Using SevenNet 0.13.0 with SevenNet-l3i5, the shear modulus, density and transverse speed of sound were calculated for 14 crystals that contain oxygen, and the table below gives the values.

```
crystal	shear modulus (GPa)	density (g/cm³)	transverse speed of sound (km/s)
TiSiSn2O8 (Immm)	99.7	5.6	4.2
Hf2SiSnO8 (Pmmm)	97.0	7.5	3.6
Mg5ZnSi2O10 (C2/m)	67.7	3.4	4.4
SrTa2PbO6 (Fm-3m)	66.8	9.2	2.7
In3WMo2O12 (C2/m)	62.4	6.6	3.1
LuYAl2O6 (P2_1/c)	61.6	5.6	3.3
Sc3Zn2GaO8 (Cm)	58.2	4.5	3.6
LaYTaNbO8 (P2)	56.8	6.5	3.0
ScRuBi2O6 (R3)	38.8	8.2	2.2
ZrO2 (I4_1/amd)	36.8	4.6	2.8
La2TiPbO6 (R-3)	36.3	6.8	2.3
BaPt4O8 (R-3m)	32.7	8.1	2.0
KNa2AsO4 (I-42m)	18.9	2.9	2.5
GaBiO3 (C2/m)	18.7	7.9	1.5
```

Of all the entries, TiSiSn2O8 reaches the highest shear modulus and GaBiO3 the lowest shear modulus, at 99.7 GPa and 18.7 GPa respectively. On the whole, a higher transverse speed of sound goes with a higher shear modulus in this table. Compared with SrTa2PbO6, Sc3Zn2GaO8 has the higher transverse speed of sound (3.6 km/s against 2.7 km/s). Even so, its shear modulus is lower: 58.2 GPa against 66.8 GPa. In the comparison of KNa2AsO4 with ScRuBi2O6, the tendency is broken once more. Here KNa2AsO4 has the higher transverse speed of sound of the two, at 2.5 km/s against 2.2 km/s, whereas its shear modulus of 18.9 GPa is lower than the 38.8 GPa of ScRuBi2O6. The 3 crystals that contain silicon have a mean shear modulus of 88.1 GPa, the others one of 44.4 GPa.